PBE0@PBE calculations in GPAW 26.7.0 give the band gaps shown below for 15 crystals that contain magnesium. These calculations use structures relaxed with PBE. Mean atomic masses come directly from the formulas, not from the calculations.

```
crystal	structure	band gap (eV)	mean atomic mass (u)
BaSrCaMgSi2O8	P3m1	7.214	33.82
Mg5ZnO6	C2/m	5.938	23.57
Mg2Al2O5	P-1	5.815	20.29
MgZnO2	R-3m	4.875	30.42
Mg3CdO4	R-3m	4.366	31.17
MgZnO2	I4_1/amd	4.209	30.42
Mg2In2O5	C2/m	4.072	39.80
MgZnO2	P4/mmm	3.989	30.42
MgZn5O6	Cm	3.531	37.27
Mg3Si2Ge2SnN8	P1	3.353	31.57
Mg3TeSeS	P3m1	2.895	51.92
MgCdSe2	R3m	2.740	73.66
MgTe	NiAs type	2.133	75.95
MgCd2HgTe4	Cm	1.933	120.01
Mg4SiGe	R-3m	1.176	32.99
```

Broadly, a crystal with a higher mean atomic mass has a smaller band gap. An exception: BaSrCaMgSi2O8 has the higher mean atomic mass (33.82 u against 30.42 u for MgZnO2 (I4_1/amd)) but a larger band gap (7.214 eV against 4.209 eV).